### Crystals that contain tin: band gaps

What follows are the calculated band gaps of 8 crystals that contain tin. The method was PBE, and the program was GPAW. Before these calculations, the structures had already been relaxed with PBEsol. The calculations did not produce the mean atomic mass. It follows from the formula of each crystal.

| crystal | structure | band gap (eV) | mean atomic mass (u) |
|---|---|---|---|
| MgZnSn2O6 | Cm | 1.7 | 42.3 |
| SnF2 | rutile | 2.5 | 52.2 |
| Si2SnPbS6 | R3 | 1.1 | 57.4 |
| WSn2O5 | C2/m | 2.1 | 62.7 |
| HfTiSnPbO6 | F-43m | 2.1 | 64.8 |
| Cs2SnPbBr5Cl | Amm2 | 0.8 | 102.7 |
| ZnSnTe2 | R-3m | 0.0 | 109.8 |
| GeSn2Pb | Pmm2 | 0.0 | 129.3 |

Among the crystals, 3 contain oxygen. Their mean band gap is 2.0 eV, compared with 0.9 eV for the others. The mean atomic mass and the band gap mostly pull in opposite directions. A higher mean atomic mass usually comes with a smaller band gap. HfTiSnPbO6 and Si2SnPbS6 break the pattern. The mean atomic mass of HfTiSnPbO6, 64.8 u, is higher than the 57.4 u of Si2SnPbS6. Even so, its band gap is larger: 2.1 eV against 1.1 eV.